Volume per atom and density for a set of crystals that contain oxygen

Below are 7 crystals that contain oxygen. Their volume per atom and density come from SevenNet-0 calculations run in SevenNet. Unlike the other columns, the mean atomic mass comes from the formula, not from the calculations.

| crystal | structure | volume per atom (Å³) | density (g/cm³) | mean atomic mass (u) |
|---|---|---|---|---|
| Li2Ga2S3O | Pc | 17.95 | 3.07 | 33.2 |
| TaNbO5 | Cm | 14.41 | 5.83 | 50.6 |
| LuYO3 | P3m1 | 13.32 | 7.78 | 62.4 |
| SiP2O7 | P6_3/m | 11.99 | 2.80 | 20.2 |
| ScZnAlO4 | R3m | 11.15 | 4.28 | 28.8 |
| TiAl2PbO6 | R32 | 10.59 | 6.35 | 40.5 |
| TiVO4 | Pc | 10.58 | 4.26 | 27.1 |

In most cases a crystal whose density is higher than another's also has a mean atomic mass that is higher. ScZnAlO4 and Li2Ga2S3O go the other way. Although the density of ScZnAlO4 is higher (4.28 g/cm³ versus 3.07 g/cm³), its mean atomic mass of 28.8 u is lower than the 33.2 u found for Li2Ga2S3O. Volume per atom: 17.95 Å³ for Li2Ga2S3O, 11.15 Å³ for ScZnAlO4. This explains why Li2Ga2S3O is the less dense of the two although its atoms are heavier. Density is mass over volume, and here the volume wins. The density is highest for LuYO3 (7.78 g/cm³) and lowest for SiP2O7 (2.80 g/cm³).